This table collects calculated values of density and mean nearest-neighbour distance for 16 crystals of space group Amm2. The calculations used r2SCAN as implemented in the unnamed code. The mean atomic mass is not a result of the calculations. It follows directly from the formula. Whether each of these crystals can actually be made is not settled by such calculations. Some are known only on paper.

```
crystal        mean atomic mass (u)  density (g/cm³)  mean nearest-neighbour distance (Å)
Au4SnPbP4                     123.8             9.83                                 2.39
In3Ag5                        110.5             9.53                                 2.93
HfTa3CN3                       96.9            14.57                                 2.19
Y3Mg3Ag2Au                     83.6             6.02                                 2.89
Hf3WSi8                        78.7             8.36                                 2.53
Ba2NbBiO6                      67.3             6.60                                 2.14
AlIn3P4                        61.9             4.22                                 2.46
Nb6B3C                         60.2             8.02                                 2.20
TaNb2BiO10                     52.6             4.95                                 1.89
CaZrSi2                        46.9             3.88                                 2.64
Al2Ga2SbN3                     44.6             4.66                                 1.99
ScNb2VB4                       40.6             6.05                                 2.10
NaLuTi2O6                      39.0             5.64                                 1.96
ZrTi2VSi8                      38.5             4.41                                 2.49
Na12In2CuAgO8                  33.5             3.15                                 2.15
Sc3AlN4                        27.2             3.27                                 2.00
```

Crystals with a higher mean atomic mass tend to have a higher density as well. One exception is AlIn3P4. Its mean atomic mass of 61.9 u exceeds the 40.6 u of ScNb2VB4, but its density (4.22 g/cm³) is lower than that of ScNb2VB4 (6.05 g/cm³). Density is mean atomic mass over volume per atom. The atoms of AlIn3P4 are heavier than those of ScNb2VB4. The volume per atom of AlIn3P4, at 24.3 Å³, exceeds that of ScNb2VB4, at 11.1 Å³, by a greater factor. Hence AlIn3P4 is the less dense of the two. Averaged over the 3 crystals that contain aluminium, the density is 4.05 g/cm³. For the remaining crystals the mean is 7.00 g/cm³. The density ranges from 3.15 g/cm³ for Na12In2CuAgO8 to 14.57 g/cm³ for HfTa3CN3.